For 14 crystals of four elements, we calculated the elastic constant C33 and minimum optical phonon frequency with PBEsol, running VASP. Here is what came out. The mean atomic mass needs no calculation, since the formula fixes it.

```json
[
  {"crystal": "Y2ScAlN4", "structure": "R-3m", "C33 (GPa)": 397, "mean atomic mass (u)": 38, "min. optical phonon at Γ (cm⁻¹)": 104.0},
  {"crystal": "ScAlGaN3", "structure": "I4mm", "C33 (GPa)": 374, "mean atomic mass (u)": 31, "min. optical phonon at Γ (cm⁻¹)": 137.0},
  {"crystal": "ZrNiRuSi2", "structure": "I-4m2", "C33 (GPa)": 339, "mean atomic mass (u)": 61, "min. optical phonon at Γ (cm⁻¹)": 145.0},
  {"crystal": "TaAlNiRu", "structure": "P4mm", "C33 (GPa)": 253, "mean atomic mass (u)": 92, "min. optical phonon at Γ (cm⁻¹)": 134.8},
  {"crystal": "GaBSbP", "structure": "P3m1", "C33 (GPa)": 235, "mean atomic mass (u)": 58, "min. optical phonon at Γ (cm⁻¹)": 73.8},
  {"crystal": "LuYV2O8", "structure": "I-4", "C33 (GPa)": 226, "mean atomic mass (u)": 41, "min. optical phonon at Γ (cm⁻¹)": 127.4},
  {"crystal": "LaLuSc2O6", "structure": "R3", "C33 (GPa)": 186, "mean atomic mass (u)": 50, "min. optical phonon at Γ (cm⁻¹)": 113.0},
  {"crystal": "ZnInPS", "structure": "R3m", "C33 (GPa)": 128, "mean atomic mass (u)": 61, "min. optical phonon at Γ (cm⁻¹)": 59.7},
  {"crystal": "Zn3TeSeS", "structure": "P3m1", "C33 (GPa)": 117, "mean atomic mass (u)": 72, "min. optical phonon at Γ (cm⁻¹)": 43.8},
  {"crystal": "AlIn2SbP2", "structure": "P-3m1", "C33 (GPa)": 110, "mean atomic mass (u)": 73, "min. optical phonon at Γ (cm⁻¹)": 66.5},
  {"crystal": "In7Sb2As4P", "structure": "R3m", "C33 (GPa)": 96, "mean atomic mass (u)": 98, "min. optical phonon at Γ (cm⁻¹)": 19.4},
  {"crystal": "GaInBiAs", "structure": "R3m", "C33 (GPa)": 87, "mean atomic mass (u)": 117, "min. optical phonon at Γ (cm⁻¹)": 33.5},
  {"crystal": "MgCdTeSe", "structure": "P3m1", "C33 (GPa)": 71, "mean atomic mass (u)": 86, "min. optical phonon at Γ (cm⁻¹)": 35.1},
  {"crystal": "K2Be2SbAs", "structure": "P-6m2", "C33 (GPa)": 53, "mean atomic mass (u)": 49, "min. optical phonon at Γ (cm⁻¹)": 52.9}
]
```

As a rough rule here, the higher the elastic constant C33, the higher the minimum optical phonon frequency. The trend does not hold for Y2ScAlN4 compared with TaAlNiRu. With 397 GPa against 253 GPa, Y2ScAlN4 has the higher elastic constant C33, but its minimum optical phonon frequency of 104.0 cm⁻¹ is lower than that of TaAlNiRu, which is 134.8 cm⁻¹.

Averaged over the 3 crystals that contain arsenic, the minimum optical phonon frequency is 35.3 cm⁻¹. The other crystals average 94.6 cm⁻¹. ZrNiRuSi2 comes out on top for minimum optical phonon frequency with 145.0 cm⁻¹, while In7Sb2As4P sits at the bottom with 19.4 cm⁻¹.